Calculated band gap, ionisation energy and electron affinity for films that contain lead

Listed below are 8 films that contain lead. Their band gap, ionisation energy and electron affinity were calculated in GPAW 26.7.0 with r2SCAN. Before these calculations, all structures were relaxed with PBEsol.

| crystal | crystal structure | film | band gap (eV) | ionisation energy (eV) | electron affinity (eV) |
|---|---|---|---|---|---|
| PbF2(111) | fluorite | 3.4 Å | 3.889 | 6.915 | 3.0 |
| Cd2Pb3Te5(100) | C2/m | 6.4 Å | 0.274 | 4.801 | 4.5 |
| CdPbTe2(11-20) | R-3m | 4.4 Å | 1.311 | 5.064 | 3.8 |
| Pb2SeS(100) | Pmn2_1 | 8.6 Å | 1.267 | 4.671 | 3.4 |
| PbTe(110) | rock salt | 9.1 Å | 1.071 | 4.845 | 3.8 |
| PbSe(001) | rock salt | 18.5 Å | 0.978 | 4.515 | 3.5 |
| Ge3Pb2Te5(11-20) | – | 10 Å, Pb at the surface | 0.319 | 4.011 | 3.7 |
| SnPb2TeSe2(100) | Immm | 8.7 Å | 0.455 | 4.204 | 3.7 |

Band gap and ionisation energy tend to rise together in this table. PbSe(001) and Cd2Pb3Te5(100) go against this. PbSe(001) has the larger band gap (0.978 eV against 0.274 eV) but a lower ionisation energy (4.515 eV against 4.801 eV).